The table below gives the mean nearest-neighbour distance and net spin moment per atom of 20 crystals that contain iron, calculated with PBE in GPAW.

| crystal | structure | mean nearest-neighbour distance (Å) | net moment per atom (μB) |
|---|---|---|---|
| ZrFeH2 | Cmmm | 1.922 | 0.00 |
| FeNiO3 | R-3 | 1.898 | 0.00 |
| FeW3B8 | P3m1 | 1.919 | 0.11 |
| FeMoGe2 | P2_1 | 2.458 | 0.46 |
| AlFeBiAsO6 | R3 | 1.897 | 0.50 |
| SrLaFeO4 | Cmcm | 2.138 | 0.51 |
| ZnFeNiSn | P4mm | 2.595 | 0.61 |
| Ga2Fe | P4/mmm | 2.560 | 0.61 |
| Al3Fe3Se4O4 | R3m | 2.093 | 0.66 |
| FeNiPtW | P4mm | 2.611 | 0.83 |
| MnFeNi2Ge2 | P-6m2 | 2.426 | 0.88 |
| Mn3FeGe4 | R3 | 2.408 | 0.90 |
| NbFe6Ge6 | P6/mmm | 2.526 | 0.90 |
| FeO | P4_2/mmc | 1.923 | 1.06 |
| YFe3 | R-3m | 2.585 | 1.37 |
| AlFe3 | Fm-3m | 2.493 | 1.50 |
| Fe3N | P6_322 | 1.912 | 1.54 |
| Fe4P | P-43m | 2.107 | 1.56 |
| HfMnFe4O8 | F-43m | 2.014 | 1.57 |
| MnFe2CoNi2 | P2/m | 2.463 | 1.97 |

The mean net spin moment per atom is 1.33 μB for the 4 crystals that contain manganese and 0.76 μB for all the others. For this set of crystals, net spin moment per atom and mean nearest-neighbour distance appear to be unrelated.